## Band gaps for a set of crystals that contain oxygen

For 8 crystals that contain oxygen, the band gaps were calculated with LDA, using FLEUR MaX-R8.1, and the results are collected in the following table. The crystal structures had been relaxed beforehand with PBE. Unlike the other quantities, the mean atomic mass is not calculated but derived from the chemical formula.

<table>
<tr><th>crystal</th><th>structure</th><th>band gap (eV)</th><th>mean atomic mass (u)</th></tr>
<tr><td>BaHf2SnO6</td><td>P4/mmm</td><td>3.06</td><td>70.9</td></tr>
<tr><td>WSnO4</td><td>P4/mmm</td><td>0.00</td><td>61.1</td></tr>
<tr><td>TiIrO3</td><td>R3c</td><td>0.00</td><td>57.6</td></tr>
<tr><td>BaZrO3</td><td>cubic perovskite</td><td>3.05</td><td>55.3</td></tr>
<tr><td>MnCdO2</td><td>P4/mmm</td><td>0.00</td><td>49.8</td></tr>
<tr><td>GaInO3</td><td>Pna2_1</td><td>1.34</td><td>46.5</td></tr>
<tr><td>ZnCuO2</td><td>P-6m2</td><td>0.00</td><td>40.2</td></tr>
<tr><td>ScAlGaInO6</td><td>Cm</td><td>2.62</td><td>35.2</td></tr>
</table>

Within this set of crystals, the band gap does not appear to depend on the mean atomic mass in any systematic way.